**Computed elastic constant C33, lattice parameter c, elastic constant C11 and elastic constant C44 for crystals of space group P-6 that contain germanium**

The table lists the calculated elastic constant C33, lattice parameter c, elastic constant C11 and elastic constant C44 of 11 crystals of space group P-6 that contain germanium. All values were obtained with PET-MAD-S 1.6 in UPET.

| crystal | C33 (GPa) | c (Å) | C11 (GPa) | C44 (GPa) |
|---|---|---|---|---|
| GaPt6SiGe | 197.40 | 3.615 | 234.89 | 53.5 |
| Pd6Si2Ge | 165.76 | 3.490 | 224.12 | 71.8 |
| Pd6SiGe2 | 156.68 | 3.548 | 207.51 | 65.8 |
| Ga2Pt6Ge | 197.19 | 3.633 | 203.70 | 57.1 |
| Ge3Sn3N8 | 294.82 | 3.244 | 174.87 | 46.8 |
| SrZrZn6Ge3 | 120.40 | 4.061 | 154.18 | 41.4 |
| Ge3Sn3P2N6 | 237.60 | 3.246 | 136.24 | 32.0 |
| SrTiZn6Ge3 | 128.70 | 3.984 | 123.09 | 36.8 |
| Ge3Sn3P6N2 | 111.01 | 3.818 | 84.23 | 21.1 |
| Ge3Sn3P5N3 | 144.76 | 3.392 | 82.20 | 21.5 |
| Ge3Sn3P8 | 100.51 | 3.779 | 66.08 | 14.4 |

Where the elastic constant C33 is higher, the lattice parameter c is mostly smaller. An exception to this trend is GaPt6SiGe: its elastic constant C33 is higher than that of Ge3Sn3P5N3 (197.40 GPa vs 144.76 GPa), yet its lattice parameter c is larger (3.615 Å vs 3.392 Å).

Of the crystals listed, SrZrZn6Ge3 has the largest lattice parameter c (4.061 Å) and Ge3Sn3N8 the smallest lattice parameter c (3.244 Å). Among the crystals in the table, 4 contain nitrogen. Their mean lattice parameter c is 3.425 Å, while that of the others is 3.730 Å.